**Worked example: substitution energy and density of states near the Fermi level for sodium-doped crystals**

Each row of the table is one of 18 sodium-doped crystals. The columns give substitution energy and density of states near the Fermi level, calculated with PBEsol and the program VASP 6.6.1.

```
crystal	crystal structure	defect	substitution energy (eV)	DOS within 0.4 eV of the Fermi level (states/eV per atom)
IrO2	P4_2/mnm	Na-doped, cell of 24 atoms	0.0	0.53
LiOsO3	R-3c	Na-doped, cell of 40 atoms	0.8	0.54
CaPd5	P6/mmm	Na-doped, +1.6% biaxial strain in the (0001) plane, cell of 36 atoms	2.4	0.85
LiCo2O4	Imma	Na-doped, cell of 28 atoms	1.5	0.60
ZrTi2N3	I4/mmm	Na-doped, cell of 30 atoms	2.8	0.35
LaCu2	P6/mmm	Na-doped, cell of 36 atoms	1.7	0.63
Ca3NbO4	Pm-3m	Na-doped, cell of 32 atoms	1.5	0.38
HfNb2CN2	P-3m1	Na-doped, cell of 24 atoms	1.8	0.28
ZrHfN2	P-6m2	Na-doped, cell of 36 atoms	3.4	0.26
CaLi2	cubic Laves	Na-doped, cell of 24 atoms	0.2	0.70
ZrHfCN	P3m1	Na-doped, cell of 36 atoms	5.1	0.31
HfTiN2	P4/mmm	Na-doped, cell of 32 atoms	3.2	0.38
Zr2Hf3Sn	Pmm2	Na-doped, cell of 24 atoms	2.0	0.95
CaSi2	R-3m	Na-doped, cell of 24 atoms	1.4	0.17
Zr2V3Fe	R-3m	Na-doped, cell of 24 atoms	3.8	1.11
CaCuO2	P4/mmm	Na-doped, cell of 32 atoms	3.7	0.23
Sr2HfRuO6	I4/m	Na-doped, cell of 30 atoms	3.0	0.27
Ta	bcc	Na-doped, cell of 32 atoms	3.6	1.26
```

For Na-doped Ta the density of states near the Fermi level is 1.26 states/eV per atom, the highest value in the table. For Na-doped CaSi2 it is 0.17 states/eV per atom, the lowest value. Sorting by the density of states near the Fermi level does not put the substitution energy in any clear order. The two quantities appear unrelated here. The mean density of states near the Fermi level depends on the group. It is 0.32 states/eV per atom for the 5 crystals that contain nitrogen. It is 0.63 states/eV per atom for those that do not. The defects have no net charge. Atoms removed or added are exchanged with the pure elements.